A table of films that contain phosphorus and their band gap, mean nearest-neighbour distance and surface energy

Here we look at 15 films that contain phosphorus. For each one, the table gives the band gap, mean nearest-neighbour distance and surface energy, calculated with r2SCAN using VASP.

```json
[
  {"crystal": "NbP(110)", "crystal structure": "I4_1md", "film": "7.0 Å", "band gap (eV)": 0.0, "mean nearest-neighbour distance (Å)": 2.458, "surface energy (J/m²)": 2.27},
  {"crystal": "TiMoP2(010)", "crystal structure": "Imm2", "film": "9.8 Å", "band gap (eV)": 0.0, "mean nearest-neighbour distance (Å)": 2.422, "surface energy (J/m²)": 2.56},
  {"crystal": "B4PN3(010)", "crystal structure": "Cm", "film": "4.1 Å", "band gap (eV)": 0.5, "mean nearest-neighbour distance (Å)": 1.559, "surface energy (J/m²)": 1.54},
  {"crystal": "PtP2(001)", "crystal structure": "Pa-3", "film": "5.7 Å", "band gap (eV)": 0.6, "mean nearest-neighbour distance (Å)": 2.203, "surface energy (J/m²)": 1.34},
  {"crystal": "Al5As3P2(11-20)", "crystal structure": "R3m", "film": "5.9 Å", "band gap (eV)": 0.6, "mean nearest-neighbour distance (Å)": 2.383, "surface energy (J/m²)": 0.97},
  {"crystal": "In5As4P(11-20)", "crystal structure": "R3m", "film": "8.6 Å", "band gap (eV)": 1.2, "mean nearest-neighbour distance (Å)": 2.598, "surface energy (J/m²)": 0.58},
  {"crystal": "GaP(110)", "crystal structure": "zinc blende", "film": "9.6 Å", "band gap (eV)": 1.3, "mean nearest-neighbour distance (Å)": 2.337, "surface energy (J/m²)": 0.92},
  {"crystal": "InBP2(11-20)", "crystal structure": "R3m", "film": "3.6 Å", "band gap (eV)": 1.4, "mean nearest-neighbour distance (Å)": 2.036, "surface energy (J/m²)": 0.18},
  {"crystal": "Al2GaAs2P(010)", "crystal structure": "Imm2", "film": "11.9 Å", "band gap (eV)": 1.4, "mean nearest-neighbour distance (Å)": 2.388, "surface energy (J/m²)": 0.89},
  {"crystal": "AlGa4P5(11-20)", "crystal structure": "R3m", "film": "7.7 Å", "band gap (eV)": 1.6, "mean nearest-neighbour distance (Å)": 2.330, "surface energy (J/m²)": 0.93},
  {"crystal": "AlInAsP(100)", "crystal structure": "Pmn2_1", "film": "8.2 Å", "band gap (eV)": 1.7, "mean nearest-neighbour distance (Å)": 2.411, "surface energy (J/m²)": 0.77},
  {"crystal": "Al2InP3(11-20)", "crystal structure": "P3m1", "film": "8.0 Å", "band gap (eV)": 1.8, "mean nearest-neighbour distance (Å)": 2.362, "surface energy (J/m²)": 0.86},
  {"crystal": "Cd2PI(11-20)", "crystal structure": "P3m1", "film": "6.5 Å", "band gap (eV)": 1.8, "mean nearest-neighbour distance (Å)": 2.572, "surface energy (J/m²)": 0.30},
  {"crystal": "AlP(11-20)", "crystal structure": "wurtzite", "film": "9.7 Å", "band gap (eV)": 2.3, "mean nearest-neighbour distance (Å)": 2.330, "surface energy (J/m²)": 0.96},
  {"crystal": "InP(11-20)", "crystal structure": "wurtzite", "film": "4.1 Å", "band gap (eV)": 2.3, "mean nearest-neighbour distance (Å)": 2.483, "surface energy (J/m²)": 0.55}
]
```

As a general tendency, the surface energy is lower where the band gap is larger. AlP(11-20) and In5As4P(11-20) go against this. With 2.3 eV, AlP(11-20) has the larger band gap (for In5As4P(11-20) it is 1.2 eV), but the surface energy of AlP(11-20), 0.96 J/m², is higher than that of In5As4P(11-20), 0.58 J/m². Here is one more case that breaks the pattern. The band gap is larger for Al2InP3(11-20) (1.8 eV) than for InBP2(11-20) (1.4 eV), yet the surface energy of Al2InP3(11-20), 0.86 J/m², is higher than the 0.18 J/m² found for InBP2(11-20).